Volume per atom, elastic constant C44 and transverse speed of sound across crystals of two elements

This table lists 8 crystals of two elements. For each one it gives the volume per atom, elastic constant C44 and transverse speed of sound. All values were calculated with PBEsol in VASP.

| crystal | volume per atom (Å³) | C44 (GPa) | transverse speed of sound (km/s) |
|---|---|---|---|
| Au2S (Pn-3m) | 23.92 | 4.0 | 0.6 |
| Zr2Fe (I4/mcm) | 17.96 | 24.7 | 2.1 |
| Ti2In (P6_3/mmc) | 17.88 | 50.7 | 2.9 |
| VAg3 (P4/mmm) | 15.91 | 64.4 | 2.1 |
| TaRe2 (I4/mmm) | 15.54 | 152.2 | 2.7 |
| Cu2S (antifluorite) | 13.70 | 36.7 | 2.0 |
| WC (WC type) | 10.32 | 320.0 | 4.3 |
| SO3 (R-3c) | 7.77 | 287.2 | 7.0 |

Put the volume per atom next to the elastic constant C44. Mostly, when one goes up, the other goes down. The trend isn't perfect. Compare VAg3 with Cu2S. Volume per atom: 15.91 Å³ and 13.70 Å³. Elastic constant C44: 64.4 GPa and 36.7 GPa. So VAg3 has the larger volume per atom, but its elastic constant C44 is higher. The volume per atom runs from 7.77 Å³ for SO3 up to 23.92 Å³ for Au2S.